### Calculated values of formation energy, transverse speed of sound and Poisson's ratio for crystals that contain sulfur

For 12 crystals that contain sulfur, the formation energy, transverse speed of sound and Poisson's ratio were calculated with SevenNet-0+D3(BJ), using SevenNet 0.13.0. The results are collected in the following table.

\begin{tabular}{lrrrr}
\hline
crystal & structure & formation energy (eV/atom) & transverse speed of sound (km/s) & Poisson's ratio \\
\hline
In4Cu3AgS8 & C2 & -0.4990 & 1.7 & 0.39 \\
Cs2CdS2O6 & R-3m & -1.6505 & 1.3 & 0.38 \\
In4Te3S3 & P1 & -0.4241 & 1.2 & 0.37 \\
GaCuS2 & Amm2 & -0.5677 & 2.1 & 0.37 \\
CaWS4 & I4\_1/a & -1.0598 & 1.6 & 0.37 \\
CuBSeS & I2\_12\_12\_1 & -0.2973 & 2.5 & 0.37 \\
CuBSeS & P-4 & -0.2966 & 2.5 & 0.37 \\
Zn5HgSe2S4 & Cm & -0.6847 & 2.1 & 0.35 \\
Al2GaInS6 & R3 & -0.8905 & 2.9 & 0.33 \\
ZnAl2Se2S2 & Cmm2 & -0.9556 & 2.6 & 0.29 \\
ZrTi3S4O4 & Cm & -2.1514 & 2.2 & 0.28 \\
Ge4SN4O & Cm & -0.4366 & 3.2 & 0.21 \\
\hline
\end{tabular}

The transverse speed of sound and the Poisson's ratio largely ran against each other: a higher transverse speed of sound usually came with a lower Poisson's ratio. This did not hold for In4Cu3AgS8 and In4Te3S3. The transverse speed of sound of In4Cu3AgS8 was higher (1.7 km/s against 1.2 km/s), while its Poisson's ratio was higher (0.39 against 0.37).